## Mean nearest-neighbour distance, effective hole mass, band gap and density calculated for crystals of space group C2

We calculated the mean nearest-neighbour distance, effective hole mass, band gap and density of 8 crystals of space group C2 with r2SCAN in VASP. The results are collected in the table.

\begin{tabular}{lrrrr}
\hline
crystal & mean nearest-neighbour distance (Å) & hole mass (mₑ) & band gap (eV) & density (g/cm³) \\
\hline
ScAlSi2O7 & 1.6898 & 2.494 & 5.16 & 3.469 \\
B3AsO6 & 1.4093 & 3.321 & 5.14 & 3.151 \\
LaYTa2O8 & 1.9770 & 1.986 & 4.56 & 7.609 \\
La3Y3Ta2O14 & 2.1186 & 2.103 & 4.11 & 6.704 \\
Zr6TiGeO16 & 1.9619 & 1.911 & 4.00 & 5.780 \\
ZnGe2SnO7 & 1.7965 & 2.339 & 2.85 & 5.427 \\
AlGa3Ag4Te8 & 2.6750 & 0.201 & 0.88 & 5.716 \\
Si11C & 2.1681 & 0.247 & 0.54 & 2.455 \\
\hline
\end{tabular}

ScAlSi2O7 shows the largest band gap in the table, 5.16 eV, while Si11C shows the smallest, 0.54 eV. In general, the effective hole mass is larger where the band gap is larger. The tendency fails for LaYTa2O8 and ZnGe2SnO7. Although LaYTa2O8 has the larger band gap, 4.56 eV against 2.85 eV, its effective hole mass of 1.986 mₑ is smaller than the 2.339 mₑ of ZnGe2SnO7.